Table of distance to the site's neighbours and change in volume per atom, point defects in crystals that contain indium

Below are 13 point defects in crystals that contain indium. For each, distance to the site's neighbours and change in volume per atom were calculated with PBEsol, using VASP 6.6.1.

```
crystal      crystal structure                                                             defect  mean distance to neighbours (Å)  change in volume (%)
AgInTe2                  I-42d                                         Bi-doped, cell of 32 atoms                           2.8393                  0.27
InAlN2                    P3m1                      25% O, +1% biaxial strain in the (0001) plane                           2.1419                  2.81
GaInAs2                    R3m                                         Si-doped, cell of 28 atoms                           2.4909                 -0.42
GaIn2P3                  I-4m2  Ge-doped, −1% biaxial strain in the (001) plane, cell of 30 atoms                           2.4223                  0.52
AlGaInSb3                 P3m1                                         Zn-doped, cell of 24 atoms                           2.6175                 -1.05
Ga5InSb5P                 Pmm2                                                             10% Si                           2.4716                 -0.47
InAu2Sb                   Pmmn                                                             25% Pb                           2.9700                  1.57
Sc3InN4                   P2/c                                                           8.33% Ca                           2.3309                  1.50
Ga2In3As3P2                R3m                                                           11.1% Si                           2.4536                 -0.56
In2Hg                   I4/mmm                                                           5.56% Cd                           3.2841                 -0.28
AlIn3AsP3                 P3m1                                                           8.33% Si                           2.5036                  0.44
Sc4InN5                   I4/m                                         Sn-doped, cell of 40 atoms                           2.2387                 -0.35
In2CS                      R3m                                                             25% As                           2.5802                  8.23
```

In this table, the change in volume per atom does not follow the distance to the site's neighbours in any clear way. In2Hg with 5.56% Cd has the largest distance to the site's neighbours in the table, 3.2841 Å. The smallest distance to the site's neighbours belongs to InAlN2 with 25% O, with 2.1419 Å. The distance to the site's neighbours is almost equal for Zn-doped AlGaInSb3 (2.6175 Å) and In2CS with 25% As (2.5802 Å). The change in volume per atom is not: -1.05 % for Zn-doped AlGaInSb3, 8.23 % for In2CS with 25% As. Of the crystals in the table, 3 contain nitrogen. Mean distance to the site's neighbours of this group: 2.2372 Å. Mean distance to the site's neighbours of the others: 2.6633 Å.